**Computed volume per atom and density of crystals of space group I4_1/amd**

Calculations with PBEsol, performed in the unnamed code, yield the volume per atom and density of the 10 crystals of space group I4_1/amd listed below. No calculation enters the mean atomic mass, which is given by the formula of each crystal.

```
crystal  volume per atom (Å³)  density (g/cm³)  mean atomic mass (u)
Mg                      25.14              1.6                    24
Al                      18.78              2.4                    27
Si                      15.01              3.1                    28
S                       17.85              3.0                    32
Ti                      16.64              4.8                    48
Co                      11.53              8.5                    59
Cu                      12.44              8.5                    64
Mo2N                    11.75              9.7                    69
Sb                      28.38              7.1                   122
Tl                      30.16             11.3                   204
```

The density and the mean atomic mass tend to rise together across the table. Of Co and Sb, it is Co that has the higher density (8.5 g/cm³, against 7.1 g/cm³ for Sb). Its mean atomic mass, however, is lower: 59 u against 122 u. That Sb is less dense than Co, even with heavier atoms, is explained by the volumes per atom: 28.38 Å³ for Sb and 11.53 Å³ for Co. The density ranges from 1.6 g/cm³ for Mg to 11.3 g/cm³ for Tl.